**Calculated distance to the site's neighbours, maximum gap near the Fermi level and change in volume per atom for germanium-doped crystals**

The distance to the site's neighbours, maximum gap near the Fermi level and change in volume per atom shown for these 7 germanium-doped crystals come from r2SCAN+rVV10 calculations run in the unnamed code.

| crystal | crystal structure | defect | mean distance to neighbours (Å) | max. gap near the Fermi level (eV) | change in volume (%) |
|---|---|---|---|---|---|
| Sb2S3 | Pnma | Ge-doped, cell of 40 atoms | 2.54 | 0.97 | 1.738 |
| GaN | zinc blende | Ge-doped, cell of 54 atoms | 1.89 | 2.05 | 0.679 |
| WTe2 | P6_3/mmc | Ge-doped, cell of 24 atoms | 2.49 | 0.52 | -0.128 |
| Al2Os | I4/mmm | Ge-doped, −1.6% biaxial strain in the (001) plane, cell of 48 atoms | 2.80 | 0.51 | -0.103 |
| ZnS | P6_3mc | Ge-doped, cell of 32 atoms | 2.55 | 1.32 | 2.187 |
| ZnGaNO | Pca2_1 | Ge-doped, cell of 32 atoms | 1.86 | 1.64 | 0.848 |
| GaAlAs2 | Pmn2_1 | Ge-doped, cell of 32 atoms | 2.43 | 1.52 | 0.246 |

A larger distance to the site's neighbours mostly goes with a smaller maximum gap near the Fermi level. One exception is Ge-doped ZnS. It has a larger distance to the site's neighbours than Ge-doped WTe2, 2.55 Å against 2.49 Å, but a larger maximum gap near the Fermi level, 1.32 eV against 0.52 eV. Averaged over the 3 crystals that contain gallium, the maximum gap near the Fermi level is 1.74 eV, against 0.83 eV for the rest. Of the crystals listed, Ge-doped GaN has the largest maximum gap near the Fermi level, at 2.05 eV, and Ge-doped Al2Os the smallest, at 0.51 eV.